This table collects 15 crystals that contain gallium together with their mean nearest-neighbour distance, formation energy and density. The values come from calculations with MACE-MPA-0, run in MACE 0.3.16.

```json
[
  {"crystal": "Li4AlGa3O8", "structure": "P-3m1", "mean nearest-neighbour distance (Å)": 1.84, "formation energy (eV/atom)": -2.0754, "density (g/cm³)": 3.71},
  {"crystal": "Al3GaCu4O8", "structure": "P-3m1", "mean nearest-neighbour distance (Å)": 1.89, "formation energy (eV/atom)": -2.0144, "density (g/cm³)": 5.23},
  {"crystal": "GaCuO2", "structure": "Pna2_1", "mean nearest-neighbour distance (Å)": 1.90, "formation energy (eV/atom)": -1.3203, "density (g/cm³)": 5.53},
  {"crystal": "Ga2PbO4", "structure": "Cc", "mean nearest-neighbour distance (Å)": 1.92, "formation energy (eV/atom)": -1.8295, "density (g/cm³)": 6.13},
  {"crystal": "MgAlGaO4", "structure": "R3m", "mean nearest-neighbour distance (Å)": 1.95, "formation energy (eV/atom)": -2.5076, "density (g/cm³)": 4.13},
  {"crystal": "AlGa2Ag3O6", "structure": "C2/m", "mean nearest-neighbour distance (Å)": 2.01, "formation energy (eV/atom)": -1.6115, "density (g/cm³)": 6.65},
  {"crystal": "Ga3AlN4", "structure": "Pm-3m", "mean nearest-neighbour distance (Å)": 2.11, "formation energy (eV/atom)": -0.3096, "density (g/cm³)": 6.46},
  {"crystal": "YGa7P8", "structure": "P3m1", "mean nearest-neighbour distance (Å)": 2.41, "formation energy (eV/atom)": -0.4676, "density (g/cm³)": 3.88},
  {"crystal": "Al2Ga2As3P", "structure": "Pm", "mean nearest-neighbour distance (Å)": 2.44, "formation energy (eV/atom)": -0.4438, "density (g/cm³)": 4.06},
  {"crystal": "GaIn2P3", "structure": "Cm", "mean nearest-neighbour distance (Å)": 2.48, "formation energy (eV/atom)": -0.2792, "density (g/cm³)": 4.39},
  {"crystal": "NbGaCo2", "structure": "P4/mmm", "mean nearest-neighbour distance (Å)": 2.54, "formation energy (eV/atom)": -0.2354, "density (g/cm³)": 8.85},
  {"crystal": "Ga2GeTe", "structure": "R3m", "mean nearest-neighbour distance (Å)": 2.54, "formation energy (eV/atom)": -0.1669, "density (g/cm³)": 5.23},
  {"crystal": "GaIn2As2P", "structure": "P3m1", "mean nearest-neighbour distance (Å)": 2.55, "formation energy (eV/atom)": -0.2585, "density (g/cm³)": 4.97},
  {"crystal": "Ga2In4Sb3P3", "structure": "Cm", "mean nearest-neighbour distance (Å)": 2.56, "formation energy (eV/atom)": -0.1755, "density (g/cm³)": 5.08},
  {"crystal": "Ga2In3Sb4As", "structure": "R3m", "mean nearest-neighbour distance (Å)": 2.72, "formation energy (eV/atom)": -0.1212, "density (g/cm³)": 5.36}
]
```

The highest formation energy belongs to Ga2In3Sb4As (-0.1212 eV/atom), and the lowest to MgAlGaO4 (-2.5076 eV/atom). There is a tendency here: a larger mean nearest-neighbour distance usually goes along with a higher formation energy. The trend is not followed by MgAlGaO4 and Al3GaCu4O8. The mean nearest-neighbour distance of MgAlGaO4 is larger (1.95 Å, against 1.89 Å for Al3GaCu4O8), while the formation energy of MgAlGaO4, at -2.5076 eV/atom, is lower than the -2.0144 eV/atom of Al3GaCu4O8. The 6 crystals that contain oxygen have a mean formation energy of -1.8931 eV/atom. For the others, the mean is -0.2731 eV/atom.